## Lattice parameter c and density of states near the Fermi level, crystals of the NiAs type

Listed here are 8 crystals of the NiAs type and their lattice parameter c and density of states near the Fermi level, each value calculated by VASP with PBE.

```
crystal   c (Å)  DOS within 0.2 eV of the Fermi level (states/eV per atom)
FeAs     4.8933                                                        0.9
CuBi     5.1895                                                        0.4
ScN      5.4511                                                        0.1
MnBi     5.7494                                                        0.5
WC       5.7583                                                        0.3
InP      6.6273                                                        0.4
GeS      6.7128                                                        0.1
TiSe     6.8195                                                        0.6
```

In this set, lattice parameter c does not follow density of states near the Fermi level in any clear way.